The table below lists the elastic constant C13, elastic constant C33, elastic constant C11 and lattice parameter a of 8 crystals of space group P4mm that contain nitrogen, all calculated with MACE-MPA-0 in MACE 0.3.16.

| crystal | C13 (GPa) | C33 (GPa) | C11 (GPa) | a (Å) |
|---|---|---|---|---|
| TiVCN | 120.7 | 445.0 | 523.39 | 2.9732 |
| NbCr2WN2 | 154.1 | 308.8 | 439.73 | 3.0184 |
| TiNbCr2N2 | 115.8 | 464.4 | 440.29 | 3.0262 |
| TiNbCN | 142.4 | 483.3 | 513.42 | 3.0999 |
| Zr2VMoN4 | 140.9 | 353.9 | 407.47 | 3.1437 |
| YSc4InN6 | 104.7 | 266.5 | 371.24 | 3.2765 |
| CaNbNO2 | 83.4 | 100.1 | 206.04 | 3.9248 |
| Mn2Ni3Pd3N2 | 115.7 | 219.9 | 268.60 | 3.9705 |

The lattice parameter a spans the range from 2.9732 Å for TiVCN to 3.9705 Å for Mn2Ni3Pd3N2. On the whole, crystals with a larger lattice parameter a have a lower elastic constant C11, though the rule is not strict. The comparison of TiNbCN with NbCr2WN2 goes against the trend. With 3.0999 Å to 3.0184 Å, TiNbCN has the larger lattice parameter a, but with 513.42 GPa to 439.73 GPa, its elastic constant C11 is the higher of the two. The 3 crystals that contain titanium have a mean lattice parameter a of 3.0331 Å, against 3.4668 Å for the rest.